Calculated maximum atomic spin moments for crystals that contain iridium

Here are calculated values for 12 crystals that contain iridium, covering maximum atomic spin moments, obtained with r2SCAN using the unnamed plane-wave code. The crystal structures were relaxed beforehand with PBE. The mean atomic mass does not depend on the calculations at all, as it is fixed by the formula.

```
crystal               max. spin moment of an atom (μB)  mean atomic mass (u)
Mn2HgIr4Ge (R-3m)                                 3.78                   144
NbIr2RuO8 (Cmm2)                                  0.77                    59
Ti4CrFe2Ir (R3m)                                  1.07                    68
CoIrRu2 (P3m1)                                    2.10                   113
Co2Ir2C (P4/mmm)                                  1.87                   103
Fe3Ni2Ir4Si3 (P-3m1)                              3.17                    95
Al6CoIr5 (Cmmm)                                   1.16                    98
NbCo3Ir3Mo (Pm)                                   1.45                   118
Ag2Ir3Ru5 (Cmmm)                                  1.31                   130
LaMn2Ir2As12 (C2/m)                               1.10                    90
KGdIr2Se6 (P4/mmm)                                7.02                   105
Cs4PtIrF12 (P-3m1)                                0.53                    64
```

On the whole, a larger maximum atomic spin moment goes along with a higher mean atomic mass in this set. The trend breaks for Fe3Ni2Ir4Si3 relative to Ag2Ir3Ru5, where a larger maximum atomic spin moment (3.17 μB rather than 1.31 μB) comes with a mean atomic mass that is lower, namely 95 u rather than 130 u. Of all the entries, KGdIr2Se6 shows the largest maximum atomic spin moment (7.02 μB) and Cs4PtIrF12 the smallest (0.53 μB).